Crystals of the CdI2 type: calculated maximum instantaneous d-shell moment and Sommerfeld coefficient

For 6 crystals of the CdI2 type, the table gives the maximum instantaneous d-shell moment and Sommerfeld coefficient. These values come from calculations with PBEsol+DMFT, carried out in w2dynamics 1.1.5 on the bands of Quantum ESPRESSO 7.5. For the structures themselves we relied on a previous relaxation with r2SCAN. The DMFT results are for the paramagnetic state at 600 K.

```
crystal  max. instantaneous moment of a d shell (μB)  Sommerfeld coefficient γ (mJ/(K²·mol of atoms))
V2C                                              1.8                                              1.0
Mo2C                                             1.7                                              1.2
Ti2O                                             1.6                                              1.0
Ti2N                                             1.5                                              3.7
CoTe2                                            1.3                                              1.3
NiTe2                                            1.0                                              1.4
```

There is an inverse tendency here: a larger maximum instantaneous d-shell moment usually comes with a smaller Sommerfeld coefficient. One exception is Mo2C compared with Ti2O. Although the maximum instantaneous d-shell moment of Mo2C is larger, at 1.7 μB against 1.6 μB, its Sommerfeld coefficient of 1.2 mJ/(K²·mol of atoms) is larger than the 1.0 mJ/(K²·mol of atoms) of Ti2O.